Table of elastic constant C12 and Debye temperature for crystals of space group P3m1

For this report I calculated the elastic constant C12 and Debye temperature of 12 crystals of space group P3m1 with PET-OMat-S, using UPET 0.3.1, and the results are collected in the table. The column with the mean atomic mass only depends on the formula, so it is not a calculated result.

| crystal | C12 (GPa) | elastic Debye temperature (K) | mean atomic mass (u) |
|---|---|---|---|
| Nb4WCN4 | 181.51 | 672.99 | 62.35 |
| HfVWC3 | 169.58 | 590.10 | 74.88 |
| HfNbWC3 | 164.15 | 564.27 | 81.88 |
| CoNiPd | 131.62 | 411.05 | 74.68 |
| Co5Ag6Ir | 118.95 | 276.52 | 94.51 |
| Ga2Cu3Ag | 96.36 | 220.13 | 72.99 |
| NiRhBiAs | 94.85 | 188.94 | 111.38 |
| In5Ni2Ag2Bi | 60.07 | 157.77 | 111.62 |
| ZrGeSnC | 56.87 | 287.22 | 73.64 |
| Zn3Hg5SeS7 | 38.54 | 200.61 | 93.91 |
| Al3Ga3BiAs5 | 33.15 | 292.71 | 72.81 |
| ZnCdTe2 | 29.01 | 180.75 | 108.25 |

As far as I can see, the elastic constant C12 tends to be higher where the Debye temperature is higher, with some exceptions. For Al3Ga3BiAs5 and NiRhBiAs, the relation is reversed. The Debye temperature of Al3Ga3BiAs5 is higher (292.71 K against 188.94 K), but its elastic constant C12 is lower (33.15 GPa against 94.85 GPa). If I only take the 3 crystals that contain tungsten, the mean elastic constant C12 is 171.75 GPa. The other crystals give a mean of 73.27 GPa. Of all the crystals in the table, Nb4WCN4 has the highest elastic constant C12 (181.51 GPa) and ZnCdTe2 the lowest (29.01 GPa).